# Band gaps of crystals that contain indium

The table gives calculated band gaps for 9 crystals that contain indium. The calculations were done in FLEUR MaX-R8.1 at the LDA level. All crystal structures come from an earlier relaxation with PBE. The mean atomic mass in the table is not a calculated result, since it follows directly from the formula.

```
crystal           mean atomic mass (u)  band gap (eV)
InAuPtSn (F-43m)                156.40            0.0
Ba2InBi (Amm2)                  149.62            0.0
InRh (CsCl type)                108.86            0.0
InS (Pnnm)                       73.44            1.4
Mg3In3Ge2 (Pm)                   70.33            0.0
ScIn3O6 (R3)                     48.54            1.9
InBN2 (R3m)                      38.41            0.8
VInO4 (Cmmm)                     38.29            0.5
AlInO3 (R3c)                     37.96            2.2
```

When we compare the band gap with the mean atomic mass, we see that a larger band gap usually comes with a lower mean atomic mass. One case that goes against this is InS compared with VInO4. With a band gap of 1.4 eV against 0.5 eV, InS has the larger band gap, but its mean atomic mass of 73.44 u is higher than the 38.29 u of VInO4. The 3 crystals that contain oxygen have a mean band gap of 1.5 eV, compared with 0.4 eV for the others.